Band gap and formation energy of 9 crystals that contain yttrium, from r2SCAN calculations in GPAW. Mean atomic mass comes from the formula alone.

| crystal | structure | mean atomic mass (u) | band gap (eV) | formation energy (eV/atom) |
|---|---|---|---|---|
| YNbO4 | P2/c | 40.97 | 3.87 | −3.50 |
| LuY2ScO6 | I-42m | 49.37 | 2.27 | −3.17 |
| Y3Sc2In3N8 | Cm | 50.82 | 1.59 | −1.23 |
| Y3AgAs2Te2 | P-4m2 | 97.45 | 1.30 | −1.12 |
| YScAlN3 | Amm2 | 33.81 | 0.81 | −1.57 |
| YNi2B2C | I4/mmm | 39.99 | 0.00 | −0.59 |
| YAs | CsCl type | 81.91 | 0.00 | −1.26 |
| YCdAu2 | Heusler | 148.81 | 0.00 | −0.74 |
| YBi | CsCl type | 148.94 | 0.00 | −0.75 |

On the whole, the higher the formation energy, the smaller the band gap. For Y3Sc2In3N8 the formation energy is higher than for YScAlN3 (−1.23 eV/atom, −1.57 eV/atom), but the band gap is larger (1.59 eV, 0.81 eV). Likewise, Y3AgAs2Te2 has a higher formation energy than YAs (−1.12 eV/atom against −1.26 eV/atom) but a larger band gap (1.30 eV against 0.00 eV).